Table of formation energy, lattice parameter b and lattice parameter a for crystals of space group Fmmm that contain nitrogen

This table covers 8 crystals of space group Fmmm that contain nitrogen. Its columns give the formation energy, lattice parameter b and lattice parameter a. The numbers come from PET-OMat-S calculations run in UPET.

```
crystal        formation energy (eV/atom)   b (Å)   a (Å)
ScAlIn2N4                          -0.550  9.0771  6.3327
Zr2CN                              -1.418  9.3074  6.5835
Sc3GaN4                            -1.448  8.9804  6.3091
Ca2LiMg2B3N6                       -1.021  9.1231  6.9126
YScIn2N4                           -0.774  9.5454  6.6656
Mn3ZnGa2Co2N2                      -0.137  7.5264  7.5595
YSc2AlN4                           -1.564  9.1399  6.4253
SrLi2PbN2                          -0.212  7.7930  7.7727
```

A pattern appears when we sort by lattice parameter a. As the lattice parameter a becomes larger, the formation energy mostly becomes higher. Some crystals may break the pattern. Take Zr2CN and ScAlIn2N4 as a counterexample. Their lattice parameter a values are 6.5835 Å and 6.3327 Å. Their formation energy values are -1.418 eV/atom and -0.550 eV/atom. So Zr2CN has the larger lattice parameter a, but its formation energy is lower.